# Table of elastic constant C13, effective electron mass, Debye temperature and minimum optical phonon frequency for crystals that contain selenium

For 6 crystals that contain selenium I computed the elastic constant C13, effective electron mass, Debye temperature and minimum optical phonon frequency with r2SCAN. The calculations were carried out in GPAW 26.7.0, and the table summarizes the results.

```
crystal,structure,C13 (GPa),electron mass (mₑ),elastic Debye temperature (K),min. optical phonon at Γ (cm⁻¹)
Li3NbTe3Se,R3m,7.2,1.436,118,35.41
NbAg3Te3Se,R3m,15.6,1.093,147,41.60
CsKMgSe2,P-4m2,17.4,0.318,164,51.84
Cd3TeSeS,P3m1,34.9,0.102,183,25.27
NaMg2AlSe4,I-42m,39.2,0.225,233,71.32
Mg2AlAgSe4,I-42m,46.7,0.193,237,45.57
```

- Of the crystals in the table, Mg2AlAgSe4 has the highest Debye temperature, 237 K, and Li3NbTe3Se has the lowest, 118 K.
- I find that the order of the crystals by elastic constant C13 matches their order by Debye temperature without exception.
- I find a mean Debye temperature of 149 K for the 3 crystals that contain tellurium, and of 211 K for the rest.